### Values of ionisation energy, electron affinity and band gap in sheets that contain hafnium

This entry gives the calculated ionisation energy, electron affinity and band gap for 9 sheets that contain hafnium, obtained with r2SCAN+rVV10 in VASP 6.6.1. The geometries rest on a prior relaxation with r2SCAN+D3(BJ), a different method from the one used for the values.

| crystal | form | ionisation energy (eV) | electron affinity (eV) | band gap (eV) |
|---|---|---|---|---|
| ZrHfS4 | 2 layers | 6.74 | 5.26 | 1.482 |
| ZrHf3Se3S5 | single layer | 6.24 | 5.18 | 1.059 |
| HfSeS | single layer | 6.19 | 5.11 | 1.018 |
| ZrHf2TiS8 | single layer | 6.58 | 5.62 | 0.960 |
| HfSe2 | 3 layers | 5.89 | 5.03 | 0.862 |
| ZrHfSe4 | single layer | 5.95 | 5.10 | 0.849 |
| ZrHf3Se8 | 2 layers | 5.91 | 5.08 | 0.823 |
| Zr2HfTiSe8 | 2 layers | 5.78 | 5.41 | 0.366 |
| Hf2TiSe6 | single layer | 5.70 | 5.35 | 0.344 |

In most pairs of crystals, the one with the larger band gap also has the higher ionisation energy. Against the trend, the ionisation energy of ZrHf3Se3S5 is lower than that of ZrHf2TiS8, 6.24 eV against 6.58 eV, although its band gap is larger, 1.059 eV against 0.960 eV. Averaged over the 4 crystals that contain sulfur, the ionisation energy is 6.44 eV. The remaining crystals average 5.85 eV.